Calculated gap between filled and empty levels and maximum atomic spin moment of point defects in crystals that contain magnesium

We collect here the gap between filled and empty levels and maximum atomic spin moment of 6 point defects in crystals that contain magnesium. Each value was computed with r2SCAN+rVV10 using VASP 6.6.1. The geometries used here come from an earlier relaxation with PBE.

```
crystal    crystal structure                                                                defect  gap between filled and empty levels (eV)  max. spin moment of an atom (μB)
MgSiN2                Pna2_1                             N vacancy (site 1 of 2), cell of 31 atoms                                       1.0                             0.154
MgZnCdO3                Imm2                                            Cu-doped, cell of 30 atoms                                       0.7                             0.646
MgSn2PbO6                 R3                                             N-doped, cell of 30 atoms                                       0.5                             0.302
Mg3Se2S                 P3m1                                            Sb-doped, cell of 24 atoms                                       0.0                             0.296
Ba2MgWO6               Fm-3m                                          Ba vacancy, cell of 29 atoms                                       0.0                             0.206
MgSnN2                  P3m1  Mg vacancy, −2% biaxial strain in the (0001) plane, cell of 35 atoms                                       0.0                             0.435
```

The gap between filled and empty levels and the maximum atomic spin moment do not appear to be related in any clear way in these data. Of the crystals listed, Cu-doped MgZnCdO3 has the largest maximum atomic spin moment, at 0.646 μB. The smallest maximum atomic spin moment belongs to the N vacancy in MgSiN2, at 0.154 μB.